## Table: defect formation energy, maximum shift of a host atom, density of states near the Fermi level and outward shift of the neighbours of gold vacancies

Calculations with r2SCAN in VASP gave the defect formation energy, maximum shift of a host atom, density of states near the Fermi level and outward shift of the neighbours listed here. The table holds 12 gold vacancies.

```
crystal   crystal structure                                                defect  defect formation energy (eV)  max. shift of a host atom (Å)  DOS within 0.4 eV of the Fermi level (states/eV per atom)  mean outward shift of neighbours (Å)
MgAu              CsCl type                          Au vacancy, cell of 31 atoms                          −0.2                           0.03                                                       0.27                                 −0.03
Au5Sn                   R32  Au vacancy (next to 9 Au and 3 Sn), cell of 23 atoms                           0.1                           0.16                                                       0.28                                 −0.07
HfAu2                I4/mmm                          Au vacancy, cell of 26 atoms                           0.5                           0.16                                                       0.46                                 −0.05
ScAu3              P6_3/mmc                          Au vacancy, cell of 23 atoms                           1.0                           0.08                                                       0.49                                 −0.04
Ga2InAu2           P6_3/mmc                          Au vacancy, cell of 29 atoms                           1.4                           0.32                                                       0.35                                 −0.17
YAuSn                P6_3mc                          Au vacancy, cell of 35 atoms                           1.6                           0.14                                                       0.15                                 −0.09
YAuPb          half-Heusler                          Au vacancy, cell of 23 atoms                           1.6                           0.16                                                       0.18                                 −0.12
MnAuSn         half-Heusler                          Au vacancy, cell of 23 atoms                           1.9                           0.17                                                       0.33                                 −0.15
Li2AuGe               F-43m                          Au vacancy, cell of 31 atoms                           1.9                           0.25                                                       0.27                                 −0.12
Zr3Au                 Pm-3n                          Au vacancy, cell of 31 atoms                           2.9                           0.04                                                       1.00                                  0.04
Al2Au          antifluorite                          Au vacancy, cell of 23 atoms                           3.4                           0.09                                                       0.30                                 −0.09
Ti3Au                 Pm-3n                          Au vacancy, cell of 31 atoms                           4.5                           0.03                                                       1.08                                  0.03
```

Compare maximum shift of a host atom and outward shift of the neighbours. In most cases, the crystal with the larger maximum shift of a host atom has the smaller outward shift of the neighbours. The tendency does not hold for the Au vacancy in HfAu2 and the Au vacancy in Al2Au. The maximum shift of a host atom is 0.16 Å for the Au vacancy in HfAu2 and 0.09 Å for the Au vacancy in Al2Au. The outward shift of the neighbours is −0.05 Å for the Au vacancy in HfAu2 and −0.09 Å for the Au vacancy in Al2Au, so larger for the Au vacancy in HfAu2. The outward shift of the neighbours ranges from −0.17 Å for the Au vacancy in Ga2InAu2 to 0.04 Å for the Au vacancy in Zr3Au.

The defects are neutral. Their energies are for atoms exchanged with the pure elements.